Computed elastic constant C33, Poisson's ratio and elastic constant C44 of selected crystals that contain nitrogen

Listed below are the elastic constant C33, Poisson's ratio and elastic constant C44 of 18 crystals that contain nitrogen. All values were calculated at the PET-MAD-S 1.6 level, with UPET used throughout.

```json
[
  {"crystal": "Ti2VCN2", "structure": "P3m1", "C33 (GPa)": 407.3, "Poisson's ratio": 0.25, "C44 (GPa)": 186.14},
  {"crystal": "ZrHf3N4", "structure": "R-3m", "C33 (GPa)": 343.3, "Poisson's ratio": 0.25, "C44 (GPa)": 176.21},
  {"crystal": "Hf2VCN2", "structure": "P3m1", "C33 (GPa)": 377.3, "Poisson's ratio": 0.23, "C44 (GPa)": 176.13},
  {"crystal": "ZrTi2Nb2N5", "structure": "R3m", "C33 (GPa)": 323.5, "Poisson's ratio": 0.31, "C44 (GPa)": 172.66},
  {"crystal": "Zr2HfCN2", "structure": "P3m1", "C33 (GPa)": 366.0, "Poisson's ratio": 0.21, "C44 (GPa)": 170.77},
  {"crystal": "Zr6CN5", "structure": "P-3m1", "C33 (GPa)": 357.8, "Poisson's ratio": 0.23, "C44 (GPa)": 168.11},
  {"crystal": "Hf2NbMoN4", "structure": "P-6m2", "C33 (GPa)": 532.7, "Poisson's ratio": 0.22, "C44 (GPa)": 154.63},
  {"crystal": "YSc2N3", "structure": "P-3m1", "C33 (GPa)": 381.5, "Poisson's ratio": 0.17, "C44 (GPa)": 146.32},
  {"crystal": "InAlN2", "structure": "P-4m2", "C33 (GPa)": 247.4, "Poisson's ratio": 0.28, "C44 (GPa)": 126.13},
  {"crystal": "Nb2W2CN", "structure": "P4mm", "C33 (GPa)": 483.9, "Poisson's ratio": 0.28, "C44 (GPa)": 125.64},
  {"crystal": "ZrTaCN", "structure": "P4/mmm", "C33 (GPa)": 632.4, "Poisson's ratio": 0.24, "C44 (GPa)": 117.22},
  {"crystal": "HfGe5N8", "structure": "I-4", "C33 (GPa)": 224.1, "Poisson's ratio": 0.33, "C44 (GPa)": 111.47},
  {"crystal": "Si3N4", "structure": "P6_3/m", "C33 (GPa)": 525.4, "Poisson's ratio": 0.28, "C44 (GPa)": 106.38},
  {"crystal": "AgPN2", "structure": "I-42d", "C33 (GPa)": 248.2, "Poisson's ratio": 0.31, "C44 (GPa)": 91.87},
  {"crystal": "HfTaNbN3", "structure": "I4mm", "C33 (GPa)": 426.3, "Poisson's ratio": 0.29, "C44 (GPa)": 85.19},
  {"crystal": "Hf5GeN8", "structure": "R-3m", "C33 (GPa)": 357.3, "Poisson's ratio": 0.31, "C44 (GPa)": 70.18},
  {"crystal": "NaHfCuN2", "structure": "P-4m2", "C33 (GPa)": 90.7, "Poisson's ratio": 0.33, "C44 (GPa)": 7.01},
  {"crystal": "TiMoN2", "structure": "P3m1", "C33 (GPa)": 507.6, "Poisson's ratio": 0.43, "C44 (GPa)": 2.84}
]
```

A tendency is observed for the Poisson's ratio to be lower where the elastic constant C44 is higher. ZrTi2Nb2N5 goes against this: its elastic constant C44 is higher than that of ZrTaCN (172.66 GPa against 117.22 GPa), yet its Poisson's ratio is higher (0.31 against 0.24). An exception is likewise recorded for Ti2VCN2 relative to YSc2N3. The higher elastic constant C44 belongs to Ti2VCN2, at 186.14 GPa against 146.32 GPa, yet a Poisson's ratio of 0.25 is obtained for Ti2VCN2, which is higher than the 0.17 of YSc2N3. Averaged over the 5 crystals that contain zirconium, the elastic constant C44 is 160.99 GPa. For the remaining crystals, the average is 106.92 GPa. The extremes of the elastic constant C44 are given by Ti2VCN2 with 186.14 GPa at the upper end and by TiMoN2 with 2.84 GPa at the lower end. Such calculations leave open whether all of these crystals can be produced, and some of them exist only on paper.